**Results for crystals of space group Immm: mean nearest-neighbour distance and density**

This table holds calculated mean nearest-neighbour distance and density for 11 crystals of space group Immm. The calculations used MACE-MPA-0+D3(BJ) and were run in MACE. The mean atomic mass is not a calculated result. It follows from the formula.

```
crystal    mean nearest-neighbour distance (Å)  density (g/cm³)  mean atomic mass (u)
LiC                                       1.69            1.396                     9
NaC                                       1.89            1.689                    18
YAl4N5                                    2.03            4.571                    27
Sc4InN5                                   2.22            5.295                    36
YGa4N5                                    2.10            6.842                    44
Mg2SnS3                                   2.59            3.698                    44
YSc2In2N5                                 2.27            6.387                    48
Zr3HfO8                                   2.10            6.176                    48
LuSc2N3                                   2.25            7.152                    51
YIn4N5                                    2.33            7.828                    62
Ag5I2F3                                   2.53            7.293                    85
```

- The mean nearest-neighbour distance ranges from 1.69 Å for LiC to 2.59 Å for Mg2SnS3.
- The mean atomic mass and the mean nearest-neighbour distance tend to increase together in this table.
- The tendency does not hold for LuSc2N3 and Mg2SnS3. Here LuSc2N3 has the higher mean atomic mass, 51 u against 44 u, but a smaller mean nearest-neighbour distance, 2.25 Å against 2.59 Å.
- Consider YAl4N5 2.03 Å, YGa4N5 2.10 Å, YIn4N5 2.33 Å. Only one element differs, moving down a group, and the mean nearest-neighbour distance rises throughout.